# Crystals that contain magnesium: mean nearest-neighbour distance and formation energy

This brief covers 12 crystals that contain magnesium. The mean nearest-neighbour distance and formation energy in the table come from my MACE-MPA-0+D3(BJ) calculations in MACE 0.3.16. I took the mean atomic mass from the formula, not from the calculations.

| crystal | structure | mean nearest-neighbour distance (Å) | formation energy (eV/atom) | mean atomic mass (u) |
|---|---|---|---|---|
| Mg6SiSn2 | Immm | 2.767 | −0.1649 | 45.7 |
| MgZn2CdTe4 | Pm | 2.693 | −0.4683 | 97.2 |
| MgCd2Te2Se | Cm | 2.666 | −0.5923 | 97.2 |
| Mg2SnTe3 | Immm | 2.953 | −0.6409 | 91.7 |
| SrMg2CO | P3m1 | 2.285 | −0.8819 | 32.8 |
| Mg2ZnS3 | P-3m1 | 2.543 | −1.2694 | 35.0 |
| Mg2Zn3HgO6 | C2 | 1.997 | −1.7781 | 45.1 |
| MgHfIn6O12 | C2 | 2.058 | −2.0031 | 54.2 |
| MgAl2SnO6 | R32 | 1.916 | −2.6259 | 29.3 |
| Mg4ZnO5 | C2/m | 2.103 | −2.6770 | 24.3 |
| MgTiO3 | cubic perovskite | 2.070 | −2.6959 | 24.0 |
| MgSiO3 | C2/m | 1.778 | −2.8358 | 20.1 |

As a rule, the mean nearest-neighbour distance is larger where the formation energy is higher, with some exceptions. Mg2Zn3HgO6 and Mg4ZnO5 do not fit the tendency. With −1.7781 eV/atom against −2.6770 eV/atom, Mg2Zn3HgO6 has the higher formation energy, while its mean nearest-neighbour distance of 1.997 Å is smaller than the 2.103 Å of Mg4ZnO5. For mean nearest-neighbour distance, the range runs from 1.778 Å for MgSiO3 up to 2.953 Å for Mg2SnTe3.